Calculated density of states near the Fermi level and Fermi velocity for crystals that contain germanium

We calculated the density of states near the Fermi level and Fermi velocity of 14 crystals that contain germanium with PBEsol. The runs were done in FLEUR. The table below collects the results. We used structures relaxed previously with r2SCAN. Unlike the other columns, the mean atomic mass comes from the formula.

| crystal | DOS within 0.2 eV of the Fermi level (states/eV per atom) | mean atomic mass (u) | mean Fermi velocity (×10⁵ m/s) |
|---|---|---|---|
| Si3Ge (R-3m) | 0.45 | 39.2 | 8.31 |
| Sc2GeS (R-3m) | 0.29 | 48.7 | 4.51 |
| SiGe (NiAs type) | 0.37 | 50.4 | 11.08 |
| Mn3Ge (Cu3Au type) | 1.17 | 59.4 | 1.39 |
| ZrTiSiGe (Pmmm) | 0.54 | 60.0 | 3.49 |
| TiGe (NiAs type) | 0.52 | 60.2 | 3.23 |
| TiVGe2 (Pmm2) | 0.65 | 61.0 | 3.92 |
| Ni3Ge (Cu3Au type) | 0.60 | 62.2 | 1.44 |
| Cu3Ge (I4/mmm) | 0.27 | 65.8 | 8.38 |
| HfTiSiGe (Cmm2) | 0.55 | 81.8 | 3.66 |
| PdGe (zinc blende) | 0.47 | 89.5 | 9.13 |
| GeSn (P-3m1) | 0.23 | 95.7 | 4.39 |
| ZnGeTe2 (P4/mmm) | 0.25 | 98.3 | 5.93 |
| HfTaGe2 (P4/mmm) | 0.51 | 126.2 | 4.93 |

We observe an inverse trend between the density of states near the Fermi level and the Fermi velocity. Exceptions may occur. An exception appears for PdGe and GeSn. Their densities of states near the Fermi level are 0.47 states/eV per atom and 0.23 states/eV per atom, so the density of states near the Fermi level of PdGe is higher. Their Fermi velocities are 9.13 ×10⁵ m/s and 4.39 ×10⁵ m/s, so the Fermi velocity of PdGe is higher.